**Crystals of space group I4/m that contain platinum and their Debye temperature and elastic constant C13**

Listed here are 6 crystals of space group I4/m that contain platinum with their Debye temperature and elastic constant C13. All values were calculated with EAM in LAMMPS 22 Jul 2025.

| crystal | elastic Debye temperature (K) | C13 (GPa) |
|---|---|---|
| Ni2CuPt12 | 267 | 241.92 |
| CoNi2Pt12 | 270 | 246.67 |
| TaPt4 | 155 | 206.60 |
| Pt4W | 183 | 206.54 |
| Co2NiPt12 | 273 | 250.47 |
| AlPt4 | 252 | 223.94 |

Among these crystals, the highest elastic constant C13 belongs to Co2NiPt12, at 250.47 GPa, and the lowest to Pt4W, at 206.54 GPa. Crystals with a higher Debye temperature mostly have a higher elastic constant C13 as well. Compared with TaPt4, Pt4W has the higher Debye temperature (183 K against 155 K), but its elastic constant C13, 206.54 GPa, is lower than the 206.60 GPa of TaPt4. Averaged over the 3 crystals that contain nickel, the elastic constant C13 is 246.35 GPa, compared with 212.36 GPa for the rest.